# Computed band gaps of selected crystals of space group R3m

For 6 crystals of space group R3m, the band gaps were calculated with PBEsol+D3(BJ) using Quantum ESPRESSO 7.5, and the results are given below. The calculations used crystal structures that had been relaxed beforehand with PBE. The column for mean atomic mass follows from the formula of each crystal and does not depend on the calculations.

| crystal | mean atomic mass (u) | band gap (eV) |
|---|---|---|
| ZnCdSeS | 72.21 | 0.43 |
| Cd2SeS | 83.96 | 0.47 |
| GaInCdO4 | 51.56 | 0.54 |
| MgZn3O4 | 35.56 | 0.96 |
| Al5AsP4 | 33.37 | 1.20 |
| Hg5Te2S3 | 135.43 | 0.00 |

The band gap of Al5AsP4, 1.20 eV, is the largest value in the table, and that of Hg5Te2S3, 0.00 eV, is the smallest. The mean atomic mass and the band gap tend to move in opposite directions: a higher mean atomic mass usually goes with a smaller band gap. The tendency does not hold for Cd2SeS and ZnCdSeS. Although the mean atomic mass of Cd2SeS is higher (83.96 u against 72.21 u), its band gap is larger (0.47 eV against 0.43 eV). The 3 crystals that contain sulfur have a mean band gap of 0.30 eV, while the others have one of 0.90 eV.